This exercise uses 9 single layers. Their electron affinity and ionisation energy come from calculations with revTPSS in VASP. The crystal structures were relaxed beforehand with PBEsol.

```
crystal  electron affinity (eV)  ionisation energy (eV)
SnSe                      3.338                     4.2
CuBr                      3.504                     5.2
As4SeS5                   3.657                     5.7
As2S3                     3.675                     5.8
Al4P3N                    3.799                     5.3
FePS3                     4.429                     5.1
AgBr                      4.436                     6.4
AuBr                      5.521                     5.9
Ti2SeS3                   5.908                     6.3
```

- AgBr has the highest ionisation energy in the table, 6.4 eV. The lowest ionisation energy belongs to SnSe, with 4.2 eV.
- Crystals with a higher ionisation energy mostly have a larger electron affinity as well.
- The trend has exceptions. One is As4SeS5. Its ionisation energy is 5.7 eV, above the 5.1 eV of FePS3. But its electron affinity, 3.657 eV, is smaller than the 4.429 eV of FePS3.